**Calculated band gaps of crystals of space group Cm that contain arsenic**

For 11 crystals of space group Cm that contain arsenic, the table gives band gaps. The values come from LDA calculations run in GPAW. Before these calculations, all structures had been relaxed with r2SCAN. The column of mean atomic mass is taken from the formulas alone.

\begin{tabular}{lrr}
\hline
crystal & mean atomic mass (u) & band gap (eV) \\
\hline
Al4Ga2AsP5 & 39.8 & 1.36 \\
AlGa3InAsP4 & 55.0 & 1.27 \\
Al5InAs5P & 54.6 & 1.14 \\
B6AsP5 & 24.6 & 1.10 \\
AlGa4As3P2 & 59.3 & 1.06 \\
Al6SbAs2P3 & 43.9 & 0.68 \\
Ga2InAsP2 & 65.2 & 0.66 \\
Al3GaIn2As6 & 69.2 & 0.51 \\
GaInAs2 & 83.6 & 0.00 \\
Ga2AsN & 57.1 & 0.00 \\
AlGaIn2Sb2As2 & 90.0 & 0.00 \\
\hline
\end{tabular}

As a rule, the entries with a higher mean atomic mass are those with a smaller band gap. Compare AlGa3InAsP4 with B6AsP5. AlGa3InAsP4 has the higher mean atomic mass, 55.0 u against 24.6 u, and still its band gap of 1.27 eV is larger than the 1.10 eV of B6AsP5. The mean band gap is 1.04 eV among the 7 crystals that contain phosphorus and 0.13 eV among the others.